## Results for films with (100) faces: work function, mean nearest-neighbour distance and surface energy

The table below lists the work function, mean nearest-neighbour distance and surface energy of 10 films with (100) faces, calculated with PBEsol in VASP 6.6.1.

<table>
<tr><th>crystal</th><th>crystal structure</th><th>film</th><th>work function (eV)</th><th>mean nearest-neighbour distance (Å)</th><th>surface energy (J/m²)</th></tr>
<tr><td>Nb2Mo3(100)</td><td>C2/m</td><td>6.5 Å</td><td>3.60</td><td>2.6063</td><td>3.093</td></tr>
<tr><td>WMo(100)</td><td>Cmmm</td><td>7.8 Å</td><td>4.15</td><td>2.6422</td><td>4.014</td></tr>
<tr><td>Hf4CdPt(100)</td><td>C2/m</td><td>16.9 Å</td><td>4.16</td><td>2.8679</td><td>2.717</td></tr>
<tr><td>VNi2(100)</td><td>Immm</td><td>5.0 Å</td><td>4.50</td><td>2.3956</td><td>3.019</td></tr>
<tr><td>TiPdSi2(100)</td><td>Pmn2_1</td><td>3.9 Å</td><td>4.56</td><td>2.4543</td><td>1.466</td></tr>
<tr><td>TiNiSi2(100)</td><td>Pmmn</td><td>7.7 Å</td><td>4.64</td><td>2.3317</td><td>1.509</td></tr>
<tr><td>AlAg3(100)</td><td>Pmmn</td><td>6.9 Å</td><td>4.71</td><td>2.8005</td><td>1.057</td></tr>
<tr><td>SiC(100)</td><td>Ama2</td><td>4.3 Å</td><td>4.84</td><td>1.7383</td><td>0.683</td></tr>
<tr><td>CoIrSi2(100)</td><td>P2_1</td><td>9.1 Å</td><td>4.85</td><td>2.3087</td><td>2.544</td></tr>
<tr><td>CrO2(100)</td><td>P4_2/mnm</td><td>6.6 Å</td><td>6.03</td><td>1.8206</td><td>1.183</td></tr>
</table>

The highest surface energy in the table belongs to WMo(100) (4.014 J/m²), the lowest to SiC(100) (0.683 J/m²). The table shows a tendency for the surface energy to be lower in crystals whose work function is larger. One counterexample is CoIrSi2(100), whose work function of 4.85 eV is larger than that of TiPdSi2(100) (4.56 eV). Its surface energy of 2.544 J/m² is nevertheless higher than the 1.466 J/m² found for TiPdSi2(100).